For 6 films that contain silicon, the table gives the ionisation energy, surface energy relative to the bulk and H2 and minimum direct gap calculated with r2SCAN in the unnamed plane-wave code.

```
crystal       crystal structure             film  ionisation energy (eV)  surface energy against bulk and H2 (J/m²)  minimum direct gap (eV)
Si5C(100)                 I-4m2  3.6 Å, H-capped                   4.490                                       -0.2                    1.168
Si2Sn(101)             I4_1/amd  8.0 Å, H-capped                   4.575                                        0.2                    1.048
SiGe(11-20)                P3m1  7.9 Å, H-capped                   4.698                                        0.2                    1.459
SiSn(010)                    Cm  6.3 Å, H-capped                   4.826                                        0.2                    1.467
Si3Sn(11-20)                R3m  6.1 Å, H-capped                   4.952                                        0.1                    1.672
SiGe2Sn(100)             Pmn2_1  4.1 Å, H-capped                   5.089                                        0.3                    2.212
```

The table shows a tendency for a higher ionisation energy to go along with a larger minimum direct gap. One exception is Si2Sn(101): its ionisation energy is higher than that of Si5C(100) (4.575 eV against 4.490 eV), yet its minimum direct gap is smaller (1.048 eV against 1.168 eV). With 2.212 eV, SiGe2Sn(100) has the largest minimum direct gap listed, while Si2Sn(101) has the smallest at 1.048 eV.